Using GPAW and the r2SCAN method, we computed the density and Fermi velocity for 12 crystals that contain tantalum, and the table gathers them in one place.

```
crystal    structure  density (g/cm³)  mean Fermi velocity (×10⁵ m/s)
TaCo         WC type            13.58                             3.2
TaNiSi2       I4/mmm             9.18                             3.3
TaWC2           Pmm2            14.77                             3.8
HfTaZnPt        P4mm            15.01                             4.1
ZrTaSi2       P4/mmm             7.51                             5.0
TaAl            R-3m            10.06                             5.1
TaNbAs2         R-3m             9.71                             5.2
TaGe       NiAs type            12.56                             5.4
TaCd3     Cu3Au type            11.17                             5.7
HfTaC2         P-6m2            11.53                             6.6
TaMo       CsCl type            13.75                             7.6
HfTaC2          R-3m            13.53                             7.9
```

Among these crystals, no consistent link between the density and the Fermi velocity stands out. The density ranges from 7.51 g/cm³ for ZrTaSi2 up to 15.01 g/cm³ for HfTaZnPt.